**Carbon interstitials: calculated gap between filled and empty levels and maximum atomic spin moment**

This table covers 7 carbon interstitials. The columns give gap between filled and empty levels and maximum atomic spin moment, calculated with PBE using VASP 6.6.1.

| crystal | crystal structure | defect | gap between filled and empty levels (eV) | max. spin moment of an atom (μB) |
|---|---|---|---|---|
| CrAgTe2 | R3m | C interstitial, cell of 29 atoms | 0.11 | 3.1 |
| Si4SnC5 | P3m1 | C interstitial, cell of 31 atoms | 0.09 | 0.4 |
| MnS | I-4m2 | C interstitial, +2% biaxial strain in the (001) plane, cell of 33 atoms | 0.00 | 4.2 |
| Cr4AlCuS8 | F-43m | C interstitial, cell of 29 atoms | 0.33 | 2.9 |
| SiSnC2 | P3m1 | C interstitial, cell of 37 atoms | 0.25 | 0.4 |
| C | diamond | C interstitial, cell of 33 atoms | 0.85 | 0.4 |
| SiC | P6_3mc | C interstitial, cell of 73 atoms | 0.07 | 0.3 |

In these data, the gap between filled and empty levels does not follow the maximum atomic spin moment in any clear way.